# Table of lattice parameter c, Debye temperature and bulk modulus for crystals of space group C2/m that contain tellurium

Below are calculated values of lattice parameter c, Debye temperature and bulk modulus for 7 crystals of space group C2/m that contain tellurium. The calculations used LDA in CP2K 2026.2. Unlike the other columns, the mean atomic mass follows directly from the formula.

```
crystal        c (Å)  elastic Debye temperature (K)  bulk modulus (GPa)  mean atomic mass (u)
Sn7TeSe6     10.2896                            250               57.27                   102
Ge3SnTe4      7.3354                            271               53.65                   106
GeSn2Te2Se2   6.9921                            178               52.21                   103
GeSn2Te4      7.2419                            169               40.19                   117
Ge7TeSe6      9.6410                            344               67.67                    79
SnPb2TeS2     7.2909                            229               57.12                   121
Pb7TeSe6     10.4791                            213               57.06                   147
```

The highest Debye temperature here is 344 K, for Ge7TeSe6. The lowest is 169 K, for GeSn2Te4. Where the Debye temperature is higher, the bulk modulus is mostly higher too. Ge3SnTe4 and SnPb2TeS2 do not fit the tendency. The Debye temperature is 271 K for Ge3SnTe4 and 229 K for SnPb2TeS2. The bulk modulus is 53.65 GPa for Ge3SnTe4 and 57.12 GPa for SnPb2TeS2, so the bulk modulus of Ge3SnTe4 is lower.